Outward shift of the neighbours and defect formation energy of point defects in crystals that contain cadmium

Calculations with PET-OMat-S, run in UPET, provide the outward shift of the neighbours and defect formation energy of the 9 point defects in crystals that contain cadmium in the table below.

| crystal | crystal structure | defect | mean outward shift of neighbours (Å) | defect formation energy (eV) |
|---|---|---|---|---|
| Al2CdSe4 | I-4 | Al vacancy (site 1 of 2), cell of 34 atoms | -0.47 | 4.070 |
| MgCdSe2 | R3m | Se-on-Mg antisite, cell of 28 atoms | 0.11 | 3.951 |
| ZnCd3S4 | P-42m | Cd vacancy (site 2 of 2), −0.5% biaxial strain in the (001) plane, cell of 31 atoms | -0.13 | 3.773 |
| ZnCdTe2 | R3m | Cd-on-Te antisite (next to 1 Cd and 3 Zn), cell of 28 atoms | 0.11 | 2.857 |
| Zn3CdTe4 | P3m1 | Zn vacancy (site 2 of 3), cell of 31 atoms | -0.09 | 1.998 |
| Mg2Cd4Se3S3 | P-3m1 | Cd-on-Mg antisite, cell of 36 atoms | 0.07 | 1.758 |
| CdSe | wurtzite | Se vacancy, cell of 35 atoms | -0.28 | 1.429 |
| ZnCd2Hg3Te3S3 | Cm | Te-on-Hg antisite (site 2 of 2), cell of 36 atoms | 0.09 | 1.371 |
| Mg2ZnCd2Te5 | Cm | Zn-on-Cd antisite (site 1 of 2), cell of 30 atoms | -0.15 | 0.036 |

The defect formation energy does not follow the outward shift of the neighbours in any clear way here.

Neutral defects are considered throughout, and the energies use the pure elements as the reservoir for exchanged atoms.